Calculated values of phonon-limited resistivity at 300 K, product of resistivity and mean free path and basal-plane Drude plasma energy for crystals of space group I4mm

The phonon-limited resistivity at 300 K, product of resistivity and mean free path and basal-plane Drude plasma energy of 12 crystals of space group I4mm are listed in the table below. All values were calculated with PBEsol in the unnamed code.

```
crystal    resistivity from phonons at 300 K (μΩ cm)  resistivity × mean free path (×10⁻¹⁶ Ω m²)  basal-plane Drude plasma energy (eV)
LaGa3Pt                                        28.42                                       14.92                                 4.694
SrRhGe3                                        25.54                                       18.31                                 3.913
TiTaNbC3                                       16.04                                        8.75                                 6.446
CaZn3Ga                                        12.18                                        9.91                                 6.535
SrGa3Pt                                        18.93                                       12.24                                 5.899
CaIrSi3                                        29.83                                       15.55                                 4.188
BaIn2AuGe                                      23.63                                       20.86                                 4.830
LaRhSi3                                        28.30                                       16.96                                 4.277
SrIrGe3                                        25.25                                       19.69                                 3.717
SrPdGe3                                        18.79                                       15.39                                 5.621
LaRuSi3                                        23.13                                       16.69                                 3.812
WSiGe                                          15.36                                       43.08                                 2.619
```

Values of the basal-plane Drude plasma energy range from 2.619 eV for WSiGe to 6.535 eV for CaZn3Ga. An inverse relation between basal-plane Drude plasma energy and product of resistivity and mean free path is seen: the crystals with a higher basal-plane Drude plasma energy mostly show a smaller product of resistivity and mean free path.

An exception to this tendency is provided by BaIn2AuGe and LaRuSi3: BaIn2AuGe has the higher basal-plane Drude plasma energy of the two (4.830 eV against 3.812 eV), yet its product of resistivity and mean free path (20.86 ×10⁻¹⁶ Ω m²) is larger than that of LaRuSi3 (16.69 ×10⁻¹⁶ Ω m²). A mean basal-plane Drude plasma energy of 3.724 eV is obtained for the 4 crystals that contain silicon, and one of 5.207 eV for the rest.